### Band gap, density and volume per atom of crystals that contain gallium

We calculated the band gap, density and volume per atom of 10 crystals that contain gallium. The method was LDA, and the runs were done in CP2K 2026.2. The mean atomic mass needs no calculation of this kind. You can read it off the formula.

| crystal | band gap (eV) | density (g/cm³) | volume per atom (Å³) | mean atomic mass (u) |
|---|---|---|---|---|
| Al3GaTe4 (I422) | 0.000 | 5.187 | 26.45 | 82.6 |
| Ga4B2P3N3 (P3m1) | 0.000 | 4.736 | 12.72 | 36.3 |
| Ga3In2Sb5 (R3m) | 0.000 | 5.766 | 30.17 | 104.8 |
| Al2GaInSb2As2 (Pm) | 0.213 | 4.968 | 26.40 | 79.0 |
| GaIn2P3 (Cm) | 0.633 | 4.703 | 23.08 | 65.4 |
| Ga2InN3 (P6_3/mcm) | 0.819 | 5.024 | 16.32 | 49.4 |
| GaCuO2 (P6_3/mmc) | 0.947 | 6.395 | 10.73 | 41.3 |
| AlGa2N3 (Imm2) | 2.611 | 5.311 | 10.86 | 34.7 |
| GaAlN2 (Pm) | 3.124 | 4.843 | 10.69 | 31.2 |
| AlGaO3 (R-3) | 4.172 | 5.381 | 8.93 | 28.9 |

Now compare the mean atomic mass with the volume per atom. Crystals whose mean atomic mass is higher mostly have a larger volume per atom too. This is a tendency, not a strict rule. GaCuO2 and Ga4B2P3N3 break the pattern. The mean atomic mass of GaCuO2 is higher: 41.3 u against 36.3 u. But its volume per atom is smaller: 10.73 Å³ against 12.72 Å³. Ga3In2Sb5 has the largest volume per atom here, 30.17 Å³. AlGaO3 has the smallest, 8.93 Å³. Now split the table. 4 crystals contain indium. Their mean volume per atom is 23.99 Å³. The others average 13.40 Å³.